# Point defects in crystals that contain niobium: distance to the site's neighbours and change in volume per atom

Listed below are the distance to the site's neighbours and change in volume per atom of 18 point defects in crystals that contain niobium. The numbers come from calculations with PET-OMat-S as the method and UPET as the code.

| crystal | crystal structure | defect | mean distance to neighbours (Å) | change in volume (%) |
|---|---|---|---|---|
| Nb4AlC3 | P6_3/mmc | 16.7% Zn | 3.0299 | 0.000 |
| HfNbN2 | P-6m2 | Ti-doped, cell of 36 atoms | 2.2274 | -0.841 |
| NbAlO4 | C2/m | Hf-doped, cell of 36 atoms | 2.1026 | 0.680 |
| NbGeSb | P4/nmm | Pb-doped, cell of 24 atoms | 3.1133 | 0.576 |
| Nb3Ga3N8 | P-6 | Cd-doped, cell of 28 atoms | 2.1979 | 2.787 |
| NbMoCN | R3m | Sb-doped, cell of 28 atoms | 2.2672 | 2.380 |
| TaNbSe8 | P422 | 12.5% S | 2.5412 | -2.213 |
| Ta2Nb3N5 | P-6m2 | 6.67% C | 2.2404 | 0.325 |
| NbB2 | P6/mmm | 2.78% Al | 2.0078 | 2.277 |
| Nb4AsP3 | Cc | Se-doped, cell of 32 atoms | 2.6304 | 0.549 |
| Ti3Nb3Al2C4 | P-3m1 | 11.1% Hf | 2.2621 | 1.051 |
| TaNbSi2C4 | P3m1 | B-doped, cell of 32 atoms | 1.7915 | -1.817 |
| NbP2O7 | Pa-3 | Bi-doped, cell of 40 atoms | 2.3309 | 1.222 |
| Nb | bcc | W-doped, cell of 32 atoms | 2.8329 | -0.441 |
| Nb3Ge | Pm-3n | Sb-doped, cell of 32 atoms | 2.9542 | 1.159 |
| Nb2CN | P3m1 | 16.7% Ta | 2.2211 | -0.214 |
| YNbGe2O8 | I-4 | Si-doped, cell of 24 atoms | 1.6885 | -1.771 |
| TiNbH4 | R-3m | Mo-doped, cell of 24 atoms | 1.9135 | -0.314 |

No crystal here exceeds Cd-doped Nb3Ga3N8 in change in volume per atom, which reaches 2.787 %, and none falls below TaNbSe8 with 12.5% S, which comes to -2.213 %. The distance to the site's neighbours and the change in volume per atom show no clear relation in this table. Sb-doped NbMoCN and Ta2Nb3N5 with 6.67% C sit almost level in distance to the site's neighbours (2.2672 Å and 2.2404 Å), while their change in volume per atom values, 2.380 % and 0.325 %, are well apart.